Crystals of three elements, with calculated elastic constant C44, elastic constant C12 and volume per atom

The table below gives elastic constant C44, elastic constant C12 and volume per atom for 8 crystals of three elements, calculated with r2SCAN+D3(BJ) using VASP.

```
crystal         structure  C44 (GPa)  C12 (GPa)  volume per atom (Å³)
GaInTe2             P-6m2          7       18.2                 33.16
GaInS2              P-6m2          9       29.1                 23.92
HfSeS               P-3m1         10       27.2                 23.63
MoTeS              P6_3mc         21       41.8                 21.14
WTeS               P6_3mc         21       36.6                 21.22
CdHgS2              P-4m2         23       41.4                 25.43
CaSnO3   cubic perovskite         79       93.7                 12.89
Al4PN3              P-43m        132      127.0                 12.44
```

As a rule, the elastic constant C12 is lower where the volume per atom is larger. This is a tendency, not a strict law. Compare CdHgS2 with HfSeS. Although CdHgS2 has the larger volume per atom (25.43 Å³, against 23.63 Å³), its elastic constant C12 of 41.4 GPa is higher than the 27.2 GPa of HfSeS.